Calculated elastic constant C33, Young's modulus and elastic constant C11 for crystals of space group P-6m2

This data set lists the elastic constant C33, Young's modulus and elastic constant C11 of 10 crystals of space group P-6m2, all calculated with SevenNet-l3i5 in SevenNet 0.13.0. Not every crystal here is known to be makeable. Calculations like these cannot settle that, and some of the crystals exist only on paper.

```
crystal    C33 (GPa)  Young's modulus (GPa)  C11 (GPa)
TaNb2CN2         683                  394.3      503.0
NbMoN2           605                  232.1      392.0
NbVC2            657                  186.8      367.1
MnFeNi2          512                  222.2      294.3
TiCo6Mo          349                  162.5      289.4
Ta4AlGeC2        274                  196.2      265.3
Sc2GaInO6        219                  162.1      252.3
Al2Co3Ni3        314                  145.5      251.7
Mn3Fe3Sn2        291                  147.1      226.6
La3ScGe3          42                   58.4      102.8
```

Looking at the elastic constant C11 and the Young's modulus side by side, the two tend to rise together. Not every pair follows the trend. NbVC2, whose elastic constant C11 is higher than that of MnFeNi2 (367.1 GPa versus 294.3 GPa), has a Young's modulus of 186.8 GPa, which is lower than the 222.2 GPa found for MnFeNi2.